The table below lists 14 crystals that contain selenium with their effective electron mass, effective hole mass and formation energy. All of these values come from r2SCAN+D4 calculations run in the unnamed plane-wave code.

```
crystal	structure	electron mass (mₑ)	hole mass (mₑ)	formation energy (eV/atom)
In4Se3S	Pm	0.1	0.27	-0.691
Zn4Cd4TeSe3S4	Pm	0.1	0.33	-0.797
In4Se3S	P3m1	0.1	0.27	-0.686
In2SeS	R3m	0.1	0.29	-0.710
InCuSe2	P6_3/mmc	0.1	0.66	-0.367
In2SeS	P-3m1	0.1	0.30	-0.708
Zn2Cd2SeS3	R3m	0.2	0.37	-0.876
Zn8TeSe3S4	Pm	0.2	0.35	-0.873
Ga3InSe2S2	P3m1	0.2	0.40	-0.721
Bi3SbTe3Se3	R3m	0.2	0.44	-0.315
Al2TeSe	P-6m2	0.5	0.45	-0.599
Cu8SeSO2	F-43m	0.6	0.46	-0.238
Cu8SeO3	F-43m	0.7	0.48	-0.224
H3SeC4	P2_1/c	2.3	2.39	0.097
```

The effective hole mass and the effective electron mass mostly go up together here. Where the effective hole mass is larger, the effective electron mass is usually larger too. One pair that breaks the pattern is InCuSe2 and Zn2Cd2SeS3. The effective hole mass of InCuSe2 is 0.66 mₑ and that of Zn2Cd2SeS3 is 0.37 mₑ, yet the effective electron mass of InCuSe2, 0.1 mₑ, is smaller than the 0.2 mₑ of Zn2Cd2SeS3. Group the crystals into those that contain sulfur, 9 of them, and the others. The mean effective hole mass is 0.34 mₑ for the first group and 0.88 mₑ for the second.